Volume per atom and maximum zone-centre phonon frequency without LO shift for a set of crystals that contain hafnium

Below are volume per atom and maximum zone-centre phonon frequency without LO shift for 6 crystals that contain hafnium. These are calculated values, obtained with HSE06 in VASP.

| crystal | structure | volume per atom (Å³) | max. phonon at Γ, no LO shift (cm⁻¹) |
|---|---|---|---|
| HfIrSb | half-Heusler | 20.53 | 182.20 |
| HfPdSn | half-Heusler | 20.86 | 193.23 |
| Ba2HfSe2S2 | I4/mmm | 28.59 | 344.99 |
| HfZnN2 | R-3m | 11.06 | 658.98 |
| HfO2 | P4_2/nmc | 10.86 | 670.10 |
| HfSiO4 | I4_1/amd | 10.66 | 1033.97 |

Crystals with a larger volume per atom mostly have a lower maximum zone-centre phonon frequency without LO shift. An exception: Ba2HfSe2S2 has a larger volume per atom than HfIrSb (28.59 Å³ against 20.53 Å³), yet its maximum zone-centre phonon frequency without LO shift of 344.99 cm⁻¹ is higher than the 182.20 cm⁻¹ of HfIrSb. The highest maximum zone-centre phonon frequency without LO shift is found for HfSiO4, with 1033.97 cm⁻¹. The lowest is found for HfIrSb, with 182.20 cm⁻¹. HfO2 and HfSiO4 are close in volume per atom (10.86 Å³, 10.66 Å³) but not in maximum zone-centre phonon frequency without LO shift (670.10 cm⁻¹, 1033.97 cm⁻¹).